Calculations with PET-OMAD-S in UPET supply the elastic constant C12 and Debye temperature of 8 crystals that contain lithium, which the following table sets side by side.

```
crystal      structure  C12 (GPa)  elastic Debye temperature (K)
LiH          rock salt       12.5                        1096.35
Li2S      antifluorite       17.1                         570.97
LiPd7            Fm-3m      153.8                         298.78
Li2MoO4         spinel       60.5                         507.90
Li2InPb         P4/mmm       14.1                         187.70
LiMgAs    half-Heusler       30.1                         410.70
Li2NbVO6           R-3       59.3                         732.16
Li6ZnS4         P6_3mc       42.1                         319.65
```

Between LiH, at 12.5 GPa, and LiPd7, at 153.8 GPa, lie the elastic constants C12 of all the other crystals. We find no obvious pattern linking the elastic constant C12 to the Debye temperature across the table.